### Calculated lattice parameter a and band gap of crystals of space group I-42m

The lattice parameter a and band gap of 13 crystals of space group I-42m are given below. These values come from calculations with PBE+D3 in CP2K. The calculations do not produce the mean atomic mass. That value is fixed by the composition of each crystal.

```
crystal     mean atomic mass (u)  a (Å)  band gap (eV)
GaAl3N4                       26  4.417           3.45
GaAl3As4                      56  5.709           1.44
CaSn2PbO6                     58  5.694           1.12
SrSn2PbO6                     63  5.758           1.06
BaSn2PbO6                     68  5.855           0.94
Li2HgSiTe4                    94  6.226           0.83
Al3GaSb4                      80  6.204           0.76
AgIO4                         50  5.211           0.00
Au2HgSiTe4                   142  6.380           0.00
Ag2HgSiTe4                   119  6.337           0.00
Cu2HgSiTe4                   108  6.168           0.00
Cu2ZnSnSe4                    78  5.713           0.00
CdCu2SnS4                     61  5.595           0.00
```

The mean atomic mass and the lattice parameter a go roughly hand in hand here. A higher mean atomic mass generally comes with a larger lattice parameter a. CdCu2SnS4 and GaAl3As4 run against this tendency. Although CdCu2SnS4 has the higher mean atomic mass (61 u, compared with 56 u for GaAl3As4), its lattice parameter a of 5.595 Å is smaller than the 5.709 Å of GaAl3As4.

Some crystals here contain silicon, namely 4 of them. Their lattice parameter a averages 6.278 Å. The rest average 5.573 Å. Look at CaSn2PbO6 5.694 Å, SrSn2PbO6 5.758 Å, BaSn2PbO6 5.855 Å. The crystals differ only in one element, which descends its group. The lattice parameter a increases throughout.